Calculated mean nearest-neighbour distance and density of crystals of space group P-3m1

We calculate the mean nearest-neighbour distance and density of 16 crystals of space group P-3m1 with SevenNet-0, using SevenNet 0.13.0, and collect the results in the table below. Unlike the other columns, the mean atomic mass comes directly from the formula rather than from the calculations.

```json
[
  {"crystal": "SiC2", "mean nearest-neighbour distance (Å)": 1.6488, "density (g/cm³)": 3.19, "mean atomic mass (u)": 17.4},
  {"crystal": "Sc2O3", "mean nearest-neighbour distance (Å)": 2.1139, "density (g/cm³)": 4.06, "mean atomic mass (u)": 27.6},
  {"crystal": "TiGeO4", "mean nearest-neighbour distance (Å)": 1.7649, "density (g/cm³)": 2.21, "mean atomic mass (u)": 30.7},
  {"crystal": "MgZn2O3", "mean nearest-neighbour distance (Å)": 2.1451, "density (g/cm³)": 5.62, "mean atomic mass (u)": 33.8},
  {"crystal": "HfAl4C4", "mean nearest-neighbour distance (Å)": 2.0454, "density (g/cm³)": 5.22, "mean atomic mass (u)": 37.2},
  {"crystal": "YAl2Si2", "mean nearest-neighbour distance (Å)": 2.6043, "density (g/cm³)": 3.27, "mean atomic mass (u)": 39.8},
  {"crystal": "AlNi2", "mean nearest-neighbour distance (Å)": 2.4204, "density (g/cm³)": 6.92, "mean atomic mass (u)": 48.1},
  {"crystal": "La2YScO6", "mean nearest-neighbour distance (Å)": 2.3024, "density (g/cm³)": 5.11, "mean atomic mass (u)": 50.8},
  {"crystal": "Al3Pd2", "mean nearest-neighbour distance (Å)": 2.5451, "density (g/cm³)": 6.00, "mean atomic mass (u)": 58.8},
  {"crystal": "Zr3SnPb2O9", "mean nearest-neighbour distance (Å)": 2.2189, "density (g/cm³)": 7.01, "mean atomic mass (u)": 63.4},
  {"crystal": "CaMg2Sb2", "mean nearest-neighbour distance (Å)": 2.9541, "density (g/cm³)": 3.82, "mean atomic mass (u)": 66.4},
  {"crystal": "AlGaCu2Se4", "mean nearest-neighbour distance (Å)": 2.3707, "density (g/cm³)": 4.85, "mean atomic mass (u)": 67.5},
  {"crystal": "HfCu2P2", "mean nearest-neighbour distance (Å)": 2.3875, "density (g/cm³)": 7.93, "mean atomic mass (u)": 73.5},
  {"crystal": "Gd2SeO2", "mean nearest-neighbour distance (Å)": 2.4599, "density (g/cm³)": 7.72, "mean atomic mass (u)": 85.1},
  {"crystal": "Mn3CdTe4", "mean nearest-neighbour distance (Å)": 2.8922, "density (g/cm³)": 6.60, "mean atomic mass (u)": 98.5},
  {"crystal": "Ga3Pt2", "mean nearest-neighbour distance (Å)": 2.5602, "density (g/cm³)": 11.70, "mean atomic mass (u)": 119.9}
]
```

- Of all crystals listed, Ga3Pt2 shows the highest density, at 11.70 g/cm³, while TiGeO4 shows the lowest, at 2.21 g/cm³.
- The mean atomic mass mostly increases along with the density: a higher density usually comes with a higher mean atomic mass.
- MgZn2O3 departs from this trend: its density is higher than that of CaMg2Sb2 (5.62 g/cm³ against 3.82 g/cm³), yet its mean atomic mass is lower (33.8 u against 66.4 u).
- Density is the mean atomic mass over the volume per atom. For CaMg2Sb2, the volume per atom of 28.886 Å³, against 10.004 Å³ for MgZn2O3, outweighs the heavier atoms, so CaMg2Sb2 is the less dense crystal.